# Calculated values of formation energy and mean nearest-neighbour distance for crystals of four elements

Calculations with PET-OMat-S, carried out in UPET, gave the formation energy and mean nearest-neighbour distance of 13 crystals of four elements shown in the table. The mean atomic mass column was determined from the composition alone and did not depend on the calculations.

```
crystal             formation energy (eV/atom)  mean nearest-neighbour distance (Å)  mean atomic mass (u)
BaSrZnAs2 (P3m1)                        -0.813                               2.9157                    88
CsLaTi2Se6 (P-6m2)                      -1.230                               2.7524                    84
MgCuPI (P4/mmm)                         -0.056                               2.7269                    61
Ti2NbVSi4 (Pmm2)                        -0.404                               2.5625                    44
Ga2SbAs2P (Imm2)                        -0.031                               2.4883                    74
AlGaInP3 (Pmm2)                         -0.409                               2.4243                    51
GaCoCuAs (Pmn2_1)                       -0.104                               2.3606                    67
SmTi2AlN (P4/mmm)                       -0.759                               2.3482                    57
TaWSiC (Pmm2)                           -0.044                               2.3183                   101
HfMoCN (R3m)                            -0.802                               2.2038                    75
CrW4MoN6 (P1)                           -0.332                               2.1293                    81
CrWCN (I-4m2)                           -0.027                               2.1009                    65
ZrTi2V2N5 (Cm)                          -1.441                               2.0444                    36
```

The data gave no indication that the mean nearest-neighbour distance and the mean atomic mass were related.